I ran r2SCAN+D3(BJ) calculations in GPAW 26.7.0 for 9 crystals that contain cadmium and collected their minimum direct gaps in the table below. Structural relaxation was done separately, with r2SCAN, before the calculations reported here. Mean atomic masses are taken from the formulas, not from the calculations.

| crystal | structure | minimum direct gap (eV) | mean atomic mass (u) |
|---|---|---|---|
| CdAgHCO3 | P-6m2 | 2.8 | 40.19 |
| KCdHCO3 | P-6m2 | 2.0 | 30.36 |
| CdS | wurtzite | 1.6 | 72.23 |
| CsCdIBr2 | P4/mmm | 1.2 | 106.41 |
| CsCdHCO3 | P-6m2 | 1.2 | 43.76 |
| Zn2Cd4Te5Se | Pmm2 | 1.1 | 108.11 |
| ZnCdHgS3 | P3m1 | 0.9 | 79.09 |
| Cd2TeSe | Cm | 0.9 | 107.85 |
| KCdI3 | cubic perovskite | 0.7 | 106.44 |

The data show an inverse link between minimum direct gap and mean atomic mass, although some crystals may not follow it. An example against the trend: Zn2Cd4Te5Se has a larger minimum direct gap than KCdI3, 1.1 eV compared with 0.7 eV, and still a higher mean atomic mass, 108.11 u compared with 106.44 u.

Calculations of this kind cannot tell me whether every crystal here can be made, and some are known only on paper.